Using VASP with r2SCAN, the work function and density of states near the Fermi level were calculated for 8 films with (010) faces. The table below shows what came out. The crystal structures used here were relaxed beforehand with a different method, PBE.

| crystal | crystal structure | film | work function (eV) | DOS within 0.2 eV of the Fermi level (states/eV per atom) |
|---|---|---|---|---|
| NiCu2Pt(010) | C2/m | 4.0 Å | 4.67 | 1.397 |
| MgAl2(010) | Cmmm | 6.3 Å | 3.98 | 0.636 |
| NiSb2(010) | Pnnm | 12.8 Å | 4.64 | 0.514 |
| LaNiC2(010) | – | 9 Å, C at the surface | 3.30 | 0.457 |
| Al2Ni3Sb2(010) | Cm | 7.9 Å | 4.66 | 0.427 |
| PtIrSi2(010) | P2_1/m | 7.2 Å | 4.92 | 0.401 |
| NiGe(010) | Pmmn | 8.4 Å | 4.76 | 0.336 |
| TiVO4(010) | Cmmm | 13.2 Å | 5.85 | 0.305 |

The work function spans a range from 3.30 eV for LaNiC2(010) up to 5.85 eV for TiVO4(010). These are the smallest and largest values in the table. There is a tendency in the table: where the density of states near the Fermi level is higher, the work function is usually smaller. It is a tendency, not a strict law, so some crystals may not follow it. One exception is given by NiCu2Pt(010) and LaNiC2(010), with values of density of states near the Fermi level of 1.397 states/eV per atom and 0.457 states/eV per atom and values of work function of 4.67 eV and 3.30 eV. Here the crystal with the higher density of states near the Fermi level, NiCu2Pt(010), has the larger work function.